Worked example: basal-plane Drude plasma energy and transverse speed of sound for crystals that contain hafnium

This exercise uses calculated data for 12 crystals that contain hafnium. The table gives basal-plane Drude plasma energy and transverse speed of sound, obtained with PBEsol in VASP 6.6.1.

```
crystal           basal-plane Drude plasma energy (eV)  transverse speed of sound (km/s)
YHfN2 (R-3m)                                       6.3                               4.1
HfTi2CN2 (P3m1)                                    6.1                               4.8
Hf2AlC (R-3m)                                      4.8                               3.1
Hf2TaC2N (P3m1)                                    5.8                               3.8
HfTi2N3 (I4/mmm)                                   7.8                               4.7
HfTaC2 (R-3m)                                      6.2                               4.0
Hf2Al3Rh (R-3m)                                    3.4                               3.2
HfB2 (P6/mmm)                                      4.8                               4.8
Hf2Pd (I4/mmm)                                     4.8                               2.1
HfAl2Ru3 (P-3m1)                                   4.6                               3.1
ScHfAl (P4/nmm)                                    2.9                               1.9
HfTaN2 (P-3m1)                                     6.0                               3.8
```

There is a general trend between the basal-plane Drude plasma energy and the transverse speed of sound. It is not strict, but a higher basal-plane Drude plasma energy mostly means a higher transverse speed of sound. An example against the trend is HfTaC2 compared with HfB2. With 6.2 eV against 4.8 eV, HfTaC2 has the higher basal-plane Drude plasma energy. Its transverse speed of sound, however, is lower: 4.0 km/s against 4.8 km/s.